**The surface energy and band gap of films with (11-20) faces from calculation**

Listed below are the surface energy and band gap of 13 films with (11-20) faces. All values were calculated with LDA in GPAW 26.7.0.

| crystal | crystal structure | film | surface energy (J/m²) | band gap (eV) |
|---|---|---|---|---|
| NaBiF4(11-20) | R-3m | 4.0 Å | 0.34 | 4.42 |
| Zn2SeS(11-20) | P3m1 | 3.8 Å | 0.46 | 2.76 |
| GaInBiAs(11-20) | P3m1 | 6.5 Å | 0.50 | 0.40 |
| AlIn2Sb3(11-20) | P3m1 | 9.0 Å | 0.55 | 0.69 |
| Al2PN(11-20) | P3m1 | 3.4 Å | 0.58 | 2.63 |
| Si2Ge5C(11-20) | P3m1 | 3.8 Å | 0.80 | 0.44 |
| Ge3C(11-20) | R3m | 7.1 Å | 0.84 | 0.00 |
| ScCoTeSe(11-20) | P3m1 | 5.5 Å | 1.06 | 0.00 |
| CaMn2AsP(11-20) | P3m1 | 3.7 Å | 1.43 | 0.00 |
| Co2NiGe2(11-20) | P3m1 | 3.8 Å | 1.74 | 0.00 |
| MgZnO2(11-20) | R-3m | 4.5 Å | 2.20 | 0.30 |
| MoN(11-20) | P6_3/mmc | 7.1 Å | 2.92 | 0.00 |
| ZrTiN2(11-20) | R-3m | 7.7 Å | 3.12 | 0.00 |

Where the band gap is larger, the surface energy is mostly lower. MgZnO2(11-20) runs against this tendency: its band gap is larger than that of Ge3C(11-20) (0.30 eV vs. 0.00 eV), but its surface energy is higher (2.20 J/m² vs. 0.84 J/m²). Al2PN(11-20) is a further exception: its band gap is larger than that of GaInBiAs(11-20) (2.63 eV vs. 0.40 eV), yet its surface energy is higher than that of GaInBiAs(11-20) (0.58 J/m² vs. 0.50 J/m²). Crystals that contain nitrogen (3 in the table) average 2.21 J/m² in surface energy, the others 0.99 J/m². The surface energy is highest for ZrTiN2(11-20) (3.12 J/m²) and lowest for NaBiF4(11-20) (0.34 J/m²).